Maximum shift of a host atom, outward shift of the neighbours and defect formation energy of iridium vacancies

The table lists the maximum shift of a host atom, outward shift of the neighbours and defect formation energy of 6 iridium vacancies, calculated with PET-MAD-S 1.6 in UPET.

```
crystal  crystal structure                                      defect  max. shift of a host atom (Å)  mean outward shift of neighbours (Å)  defect formation energy (eV)
MgAl2Ir            Heusler                Ir vacancy, cell of 31 atoms                           2.47                                 -0.08                          1.39
SrIrP                P2_13                Ir vacancy, cell of 23 atoms                           0.20                                  0.13                          1.82
Ir                     fcc                Ir vacancy, cell of 26 atoms                           0.03                                 -0.03                          2.05
IrRu                    Cm  Ir vacancy (site 4 of 5), cell of 29 atoms                           0.05                                 -0.03                          2.28
PtIrSi2                 Cm  Ir vacancy (site 3 of 3), cell of 31 atoms                           0.18                                 -0.06                          2.54
Ti3Ir                Pm-3n                Ir vacancy, cell of 31 atoms                           0.06                                  0.05                          2.65
```

No clear relation between the outward shift of the neighbours and the defect formation energy can be seen in this table. The largest outward shift of the neighbours in the table is that of the Ir vacancy in SrIrP, 0.13 Å, and the smallest is that of the Ir vacancy in MgAl2Ir, -0.08 Å. The defect energies refer to neutral defects, with atoms exchanged with the pure elements.